Calculations with LDA in VASP 6.6.1 provided the maximum zone-centre phonon frequency without LO shift, lattice parameter a and minimum optical phonon frequency of the 7 crystals of space group I4/mmm that contain zinc in the table.

```
crystal   max. phonon at Γ, no LO shift (cm⁻¹)   a (Å)  min. optical phonon at Γ (cm⁻¹)
NaMg2Zn2                                   236  3.7148                               93
NaZn2Al2                                   373  3.8819                              112
NaZn2In2                                   177  4.0305                               42
KZn2Al2                                    285  4.3484                               40
SrZn2Ag2                                   195  4.4264                               68
RbZn2Al2                                   247  4.4757                               38
CsZn2Al2                                   238  4.6052                              −31
```

For most pairs of crystals in the table, the one with the higher minimum optical phonon frequency has the smaller lattice parameter a. An exception is NaZn2Al2: its minimum optical phonon frequency is higher than that of NaMg2Zn2 (112 cm⁻¹ against 93 cm⁻¹), yet its lattice parameter a is larger (3.8819 Å against 3.7148 Å). The series NaZn2Al2 3.8819 Å, KZn2Al2 4.3484 Å, RbZn2Al2 4.4757 Å, CsZn2Al2 4.6052 Å differs only in one element, taken from successive periods of the same group. The lattice parameter a increases throughout. A mean lattice parameter a of 3.8757 Å is found for the 3 crystals that contain sodium, and one of 4.4639 Å for the rest. In this table, a negative frequency represents an imaginary frequency, which shows that the structure is not stable in this configuration.